## Computed band gaps for crystals that contain arsenic

The following table contains the band gaps of 11 crystals that contain arsenic. These values were obtained by calculation with HSE03, run in VASP 6.6.1. The crystal structures had been relaxed with PBEsol before these calculations were made. The mean atomic mass did not come from the calculations. It was obtained directly from the formula of each crystal.

| crystal | structure | band gap (eV) | mean atomic mass (u) |
|---|---|---|---|
| Zn3As2 | Pn-3m | 0.0 | 69 |
| Al3B2Sb2As3 | R3m | 0.0 | 57 |
| GaIn5As5P | P3m1 | 0.3 | 87 |
| B2AsN | P-4m2 | 0.4 | 28 |
| Na3As | P6_3/mmc | 0.6 | 36 |
| AlInB10As12 | Cm | 0.7 | 48 |
| In3AsP2 | P3m1 | 0.9 | 80 |
| Al3BAs4 | Amm2 | 1.0 | 49 |
| AlB5As6 | Pm | 1.0 | 44 |
| GaAlAs2 | P3m1 | 1.4 | 62 |
| ZnSiAs2 | I-42d | 1.6 | 61 |

Within this table, the band gap showed no consistent dependence on the mean atomic mass.